Computed minimum direct gaps for crystals of four elements

We calculate minimum direct gaps for 11 crystals of four elements with HSE06@PBE, running GPAW, and list the results below. Before these calculations, another method, rev-vdW-DF2, relaxes the crystal structures. The mean atomic mass follows from the formula of each crystal and is no output of the calculations.

| crystal | structure | mean atomic mass (u) | minimum direct gap (eV) |
|---|---|---|---|
| MgSi2GeO6 | R3 | 24.9 | 4.6 |
| Y2GaBN4 | Pmm2 | 39.3 | 1.3 |
| MgGe2SnO4 | Cm | 44.0 | 2.1 |
| LaAgNCl | R3m | 74.1 | 3.6 |
| WMo3Se4S4 | Pm | 76.3 | 1.6 |
| PtSnSe3S | C2/m | 97.1 | 1.3 |
| GePbPBr | Pmn2_1 | 97.7 | 1.5 |
| Sn2SbS2I3 | Cmc2_1 | 100.5 | 1.3 |
| Ge2SbAsTe5 | P3m1 | 108.9 | 0.4 |
| Ge2BiAsTe5 | P3m1 | 118.6 | 0.6 |
| Pb8TeSe5S2 | Pm | 140.3 | 0.6 |

MgSi2GeO6 has the largest minimum direct gap in the table, at 4.6 eV, and Ge2SbAsTe5 the smallest, at 0.4 eV. The table shows the minimum direct gap mostly running against the mean atomic mass: higher mean atomic mass, smaller minimum direct gap. Compare WMo3Se4S4 with Y2GaBN4: the mean atomic mass of WMo3Se4S4 is higher (76.3 u against 39.3 u), and still its minimum direct gap is larger, at 1.6 eV against 1.3 eV. Among these crystals, 3 contain tellurium. Their minimum direct gap averages 0.5 eV, while the rest average 2.2 eV.